## Crystals that contain gallium: Poisson's ratio, elastic constant C44 and elastic constant C12

The table below lists Poisson's ratio, elastic constant C44 and elastic constant C12 for 10 crystals that contain gallium, all calculated with MACE-MPA-0 in MACE.

```
crystal	structure	Poisson's ratio	C44 (GPa)	C12 (GPa)
GaAlN2	R-3m	0.26	103.1	131
Mn3Ga2Co6Si	I4/mmm	0.27	148.6	52
Ga4InSbP4	R3m	0.29	30.9	41
Ga2InAs2P	I-4m2	0.29	41.5	26
Al4Ga2As5P	P3m1	0.31	28.4	62
Ga2O3	R-3c	0.31	70.5	161
GaInO3	R3m	0.31	78.6	138
GaCuSn2O6	R3	0.35	37.7	143
La2ScGaO6	Fm-3m	0.39	23.4	110
Ga2Au	antifluorite	0.40	18.8	61
```

In general, a higher Poisson's ratio goes with a lower elastic constant C44 in this table. An exception shows up with Ga2O3, whose Poisson's ratio of 0.31 is higher than that of Ga4InSbP4 (0.29). Its elastic constant C44, 70.5 GPa, is nonetheless higher than the 30.9 GPa of Ga4InSbP4. Ga2Au has the highest Poisson's ratio here (0.40), and GaAlN2 the lowest (0.26). Some of the crystals listed exist only on paper, and calculations of this kind do not settle whether all of them can be made.